## Calculated volume per atom and formation energy of crystals that contain hafnium

UPET calculations with PET-MAD-S 1.6 gave the volume per atom and formation energy of the 11 crystals that contain hafnium in the table. The mean atomic mass is taken from the formula, not computed.

| crystal | structure | mean atomic mass (u) | volume per atom (Å³) | formation energy (eV/atom) |
|---|---|---|---|---|
| HfSi3C4 | P3m1 | 39 | 11.7 | −0.23 |
| Zr2HfTi2N5 | Immm | 53 | 11.1 | −1.93 |
| HfTi2N3 | P-3m1 | 53 | 10.3 | −1.96 |
| HfTi3Si4 | Pmm2 | 54 | 15.4 | −0.50 |
| Zr3HfSi4 | Pmm2 | 71 | 18.3 | −0.54 |
| ZrHf3C4 | Pmmm | 84 | 12.7 | −1.11 |
| HfSi | Cmmm | 103 | 17.5 | −0.44 |
| HfSi | Pnma | 103 | 16.9 | −0.86 |
| Hf3Ge4Sn | P3m1 | 118 | 26.5 | 0.13 |
| Hf3Si2 | P4/mbm | 118 | 17.9 | −0.85 |
| HfTaW2Mo2 | Imm2 | 153 | 17.4 | −0.09 |

- The largest volume per atom belongs to Hf3Ge4Sn, at 26.5 Å³, and the smallest volume per atom to HfTi2N3, at 10.3 Å³.
- Crystals with a larger volume per atom tend to have a higher mean atomic mass.
- Not every pair fits. Although the volume per atom of Zr3HfSi4 is larger than that of HfTaW2Mo2 (18.3 Å³, 17.4 Å³), its mean atomic mass, 71 u, is lower than the 153 u of HfTaW2Mo2.
- Mean volume per atom: 12.3 Å³ for the 3 crystals that contain titanium, 17.4 Å³ for the remaining ones.